The table lists maximum atomic spin moment and gap between filled and empty levels for 12 point defects in crystals that contain bismuth, calculated with PBE in Quantum ESPRESSO.

<table>
<tr><th>crystal</th><th>crystal structure</th><th>defect</th><th>max. spin moment of an atom (μB)</th><th>gap between filled and empty levels (eV)</th></tr>
<tr><td>Li2NbBiO6</td><td>R-3</td><td>16.7% P</td><td>0.1</td><td>0.592</td></tr>
<tr><td>TiWBi2O8</td><td>C2</td><td>Bi vacancy (site 1 of 2), cell of 23 atoms</td><td>0.4</td><td>0.496</td></tr>
<tr><td>Al3BiO6</td><td>R3</td><td>Sn-doped, cell of 40 atoms</td><td>0.2</td><td>0.272</td></tr>
<tr><td>BiSbO4</td><td>C2/c</td><td>25% Pb</td><td>0.1</td><td>0.138</td></tr>
<tr><td>Mn2BiSbO6</td><td>R3</td><td>Cd-doped, cell of 30 atoms</td><td>3.4</td><td>0.116</td></tr>
<tr><td>LuBi2ClO4</td><td>P4/mmm</td><td>12.5% Ti</td><td>0.5</td><td>0.064</td></tr>
<tr><td>KBiF6</td><td>Ia-3</td><td>Bi vacancy, cell of 31 atoms</td><td>0.8</td><td>0.000</td></tr>
<tr><td>Sc2FeBiO6</td><td>R3</td><td>Fe vacancy, cell of 39 atoms</td><td>3.5</td><td>0.000</td></tr>
<tr><td>BiVO4</td><td>I4_1/amd</td><td>V vacancy, cell of 35 atoms</td><td>0.2</td><td>0.000</td></tr>
<tr><td>NaBiF4</td><td>R-3m</td><td>S-doped, cell of 24 atoms</td><td>0.7</td><td>0.000</td></tr>
<tr><td>LaFe2BiO6</td><td>R3</td><td>Cd-doped, cell of 30 atoms</td><td>3.6</td><td>0.000</td></tr>
<tr><td>YAl2BiO6</td><td>R32</td><td>Ti-doped, cell of 40 atoms</td><td>0.7</td><td>0.000</td></tr>
</table>

As a rule, though not without exceptions, a crystal with a larger gap between filled and empty levels has a smaller maximum atomic spin moment. Not every pair follows this. For Cd-doped Mn2BiSbO6 the gap between filled and empty levels is 0.116 eV, for the V vacancy in BiVO4 it is 0.000 eV, yet the maximum atomic spin moment of Cd-doped Mn2BiSbO6, at 3.4 μB, is larger than the 0.2 μB of the V vacancy in BiVO4.